## Crystals that contain copper, calculated Fermi velocities

For 16 crystals that contain copper, Fermi velocities were calculated with LDA using GPAW and are tabulated below. Before these calculations, each structure was relaxed with PBEsol. The mean atomic mass column comes from the formula alone.

| crystal | structure | mean atomic mass (u) | mean Fermi velocity (×10⁵ m/s) |
|---|---|---|---|
| CuO | wurtzite | 39.77 | 2.32 |
| Al2NiCu | Imm2 | 44.05 | 6.91 |
| AlCu | P3m1 | 45.26 | 7.41 |
| AlNiCu | I4mm | 49.74 | 6.67 |
| AlCu3 | Fm-3m | 54.41 | 11.93 |
| Al2CuRh | P4/mmm | 55.10 | 7.16 |
| Co3Cu | P-6m2 | 60.09 | 2.73 |
| CoCu | WC type | 61.24 | 2.93 |
| NiCu3 | I4/mmm | 62.33 | 5.64 |
| AlCuAg | P3m1 | 66.13 | 9.36 |
| Sc2CuSn | F-43m | 68.04 | 1.46 |
| AlCu2Pt | I-4m2 | 87.29 | 7.97 |
| LaCu2 | P6/mmm | 88.67 | 5.44 |
| In2CuRh | P4/mmm | 99.02 | 5.68 |
| CuAg2Sn | Heusler | 99.50 | 12.24 |
| CuHg3 | Fm-3m | 166.33 | 10.56 |

Of all entries, CuAg2Sn has the highest Fermi velocity and Sc2CuSn the lowest Fermi velocity, at 12.24 ×10⁵ m/s and 1.46 ×10⁵ m/s. Here the mean atomic mass says little about the Fermi velocity.